The table covers 9 point defects in crystals that contain selenium. Their defect formation energy and maximum shift of a host atom were not measured but calculated, using PET-OMat-S as implemented in UPET.

```
crystal,crystal structure,defect,defect formation energy (eV),max. shift of a host atom (Å)
AlGaAg2Se4,I-4,"Al vacancy, cell of 31 atoms",3.99,0.35
ZnCd5Se6,R3,"Cd vacancy (site 3 of 3), cell of 23 atoms",3.25,0.35
Cd6Te2SeS3,P3m1,"S vacancy (site 3 of 3), cell of 35 atoms",2.44,0.80
MgSe,wurtzite,"Mg interstitial, cell of 37 atoms",2.39,0.20
SrSe,rock salt,"Sr vacancy, cell of 31 atoms",2.20,0.11
Zn5CdSeS5,P3m1,"S vacancy (site 5 of 5), cell of 35 atoms",1.93,0.50
CuRh2Se4,spinel,"Se interstitial, cell of 29 atoms",1.89,1.28
Mg2Zn2SeS3,P3m1,"Mg interstitial, cell of 33 atoms",0.99,2.87
Co3Si2SeS,R3m,"Co-on-Si antisite (8-fold site), cell of 28 atoms",0.95,0.18
```

In this set, the maximum shift of a host atom did not follow the defect formation energy in any clear way. The 4 crystals that contain sulfur had a mean defect formation energy of 1.58 eV, the others one of 2.74 eV. The highest defect formation energy in the table belonged to the Al vacancy in AlGaAg2Se4 (3.99 eV), the lowest to the Co-on-Si antisite in Co3Si2SeS (0.95 eV).